Listed are 8 crystals of space group F-43m with their mean nearest-neighbour distance and density of states near the Fermi level, as calculated by r2SCAN in VASP. The column of mean atomic mass is derived from the chemical formula alone.

| crystal | mean nearest-neighbour distance (Å) | mean atomic mass (u) | DOS within 0.2 eV of the Fermi level (states/eV per atom) |
|---|---|---|---|
| Mg2InTl | 3.180 | 92 | 0.38 |
| Mg2InPd | 2.871 | 67 | 0.23 |
| KMgNbWO6 | 2.126 | 44 | 0.26 |
| InAuPdSn | 2.965 | 134 | 0.51 |
| TaNbCo4 | 2.490 | 85 | 1.46 |
| InAuPdSb | 2.983 | 135 | 0.70 |
| Li2InPd | 2.749 | 59 | 0.35 |
| VInAgF6 | 2.045 | 43 | 0.90 |

A general tendency is seen: as the mean nearest-neighbour distance becomes larger, the mean atomic mass mostly becomes higher too. An exception is seen for Mg2InTl and InAuPdSn: Mg2InTl has the larger mean nearest-neighbour distance of the two (3.180 Å against 2.965 Å), yet its mean atomic mass is lower (92 u against 134 u). The largest mean nearest-neighbour distance in the table is found for Mg2InTl (3.180 Å), the smallest for VInAgF6 (2.045 Å).